### Ionisation energy and surface energy across films with (11-20) faces

For 10 films with (11-20) faces I calculated the ionisation energy and surface energy with PBE, using GPAW 26.7.0, and collected the results below.

```
crystal           crystal structure    film  ionisation energy (eV)  surface energy (J/m²)
MgZn2HgO4(11-20)               P3m1   6.7 Å                     5.7                  0.655
Zn2TeSe(11-20)                  R3m   8.4 Å                     5.5                  0.230
CdTe(11-20)                wurtzite   9.3 Å                     5.4                  0.173
TaWN2(11-20)                   P3m1   6.1 Å                     3.9                  1.155
MgZn2CdO4(11-20)               P3m1   5.0 Å                     5.7                  0.876
TiZnO3(11-20)                   R3c  10.3 Å                     6.8                  1.014
SnPbTeSe(11-20)                 R3m   4.5 Å                     4.7                  0.151
AlAs(11-20)                wurtzite  12.1 Å                     5.4                  0.638
KYS2(11-20)                    R-3m   4.0 Å                     5.3                  0.487
TiSiC2(11-20)                P6_3mc   4.9 Å                     4.4                  2.080
```

Of all the crystals here, TaWN2(11-20) has the lowest ionisation energy, 3.9 eV, and TiZnO3(11-20) the highest, 6.8 eV. Ionisation energy and surface energy don't follow each other in any obvious way here. Averaged over the 3 crystals that contain oxygen, the ionisation energy is 6.1 eV. For the rest it is 4.9 eV.